I calculated the maximum atomic spin moment, gap between filled and empty levels and substitution energy of 8 point defects in crystals that contain oxygen with PBEsol, using VASP 6.6.1, and the values are collected in the table below.

```
crystal,crystal structure,defect,max. spin moment of an atom (μB),gap between filled and empty levels (eV),substitution energy (eV)
MgZnO2,P4/mmm,"Cu-doped, cell of 32 atoms",0.60,0.144,5.18
Sc2Ge2O7,C2/m,"Bi-doped, cell of 33 atoms",0.20,0.417,3.99
NaScO2,R-3m,"Pb-doped, +4.5% biaxial strain in the (0001) plane, cell of 28 atoms",0.14,0.000,3.95
In2O3,R-3c,"Zn-doped, cell of 30 atoms",0.12,0.000,2.52
LuYTa2O8,P2,"Ti-doped, cell of 24 atoms",0.11,0.000,2.16
InGaZnO4,R3m,"Fe-doped, cell of 49 atoms",3.91,0.370,2.02
MgZnCdO3,P2_1/m,"Cu-doped, cell of 24 atoms",0.54,0.494,1.34
SiGeSn2O8,P2,"Al-doped, cell of 48 atoms",0.09,0.000,-1.61
```

For the 3 crystals that contain zinc I get a mean gap between filled and empty levels of 0.336 eV, against 0.083 eV for all the others. As far as I can see, maximum atomic spin moment and gap between filled and empty levels tend to rise together here. Compare Cu-doped MgZnO2 with Bi-doped Sc2Ge2O7. The maximum atomic spin moment of Cu-doped MgZnO2 is 0.60 μB, that of Bi-doped Sc2Ge2O7 0.20 μB, but the gap between filled and empty levels of Cu-doped MgZnO2, 0.144 eV, is smaller than that of Bi-doped Sc2Ge2O7, 0.417 eV. The defect energies assume neutral defects and atoms exchanged with the pure elements.